Calculated degree of spin polarisation near the Fermi level, net spin moment per atom and density of states near the Fermi level for crystals of two elements

Listed below are 12 crystals of two elements together with their degree of spin polarisation near the Fermi level, net spin moment per atom and density of states near the Fermi level. All values were obtained from revPBE calculations performed in FLEUR MaX-R8.1. The geometries used here were obtained from an earlier relaxation with PBEsol.

| crystal | degree of spin polarisation (%) | net moment per atom (μB) | DOS within 0.2 eV of the Fermi level (states/eV per atom) |
|---|---|---|---|
| LuNi5 (P6/mmm) | 19.59 | 0.223 | 1.015 |
| CrSb2 (Pnnm) | 89.83 | 0.671 | 0.541 |
| CoPd (WC type) | 73.49 | 1.113 | 0.987 |
| CoPd (P4/mmm) | 76.17 | 1.119 | 1.181 |
| CoPd (CsCl type) | 87.49 | 1.121 | 1.530 |
| ErNb (WC type) | 63.51 | 1.317 | 3.494 |
| MnZn (CsCl type) | 46.25 | 1.397 | 0.484 |
| Fe3Ni (Cu3Au type) | 9.26 | 1.616 | 1.315 |
| FePt (CsCl type) | 79.73 | 1.712 | 1.294 |
| Fe2Ni (CdI2 type) | 53.26 | 1.892 | 1.194 |
| MnNi (CsCl type) | 64.39 | 2.169 | 0.750 |
| Fe3Co2 (I4/mmm) | 54.02 | 2.273 | 0.641 |

ErNb shows the highest density of states near the Fermi level in the set, 3.494 states/eV per atom, while MnZn shows the lowest, 0.484 states/eV per atom. Within the present data, the density of states near the Fermi level gives little indication of the degree of spin polarisation near the Fermi level. Fe3Ni and FePt have nearly the same density of states near the Fermi level (1.315 states/eV per atom and 1.294 states/eV per atom) but clearly different values of the degree of spin polarisation near the Fermi level (9.26 % and 79.73 %).